Maximum gap near the Fermi level and maximum atomic spin moment for a set of point defects in crystals that contain zirconium

Each row gives the calculated maximum gap near the Fermi level and maximum atomic spin moment of one of 7 point defects in crystals that contain zirconium (PBE, SIESTA 5.4.2). The geometries come from an earlier relaxation with r2SCAN.

```
crystal    crystal structure                                      defect  max. gap near the Fermi level (eV)  max. spin moment of an atom (μB)
ZrSn3S8                 R-3m                   P-doped, cell of 24 atoms                                 0.4                               0.5
ZrO2                P4_2/nmc                                     6.25% P                                 1.5                               0.4
Ba3Zr2O7              I4/mmm   O vacancy (site 2 of 3), cell of 23 atoms                                 2.5                               0.0
ZrTi3O8                   Pm           Ti interstitial, cell of 25 atoms                                 2.8                               1.1
Zr2HfTiO8              I-42m                  Cl-doped, cell of 24 atoms                                 3.2                               0.8
ZrHfGe2O8                I-4  Ge vacancy (site 1 of 2), cell of 23 atoms                                 3.2                               0.7
ZrHf3O8                 Amm2                   Y-doped, cell of 24 atoms                                 3.6                               0.4
```

Y-doped ZrHf3O8 has the largest maximum gap near the Fermi level in the table, 3.6 eV, and P-doped ZrSn3S8 the smallest, 0.4 eV. In this table, maximum gap near the Fermi level and maximum atomic spin moment show no clear relation. The 3 crystals that contain hafnium average 3.3 eV in maximum gap near the Fermi level, the others 1.8 eV.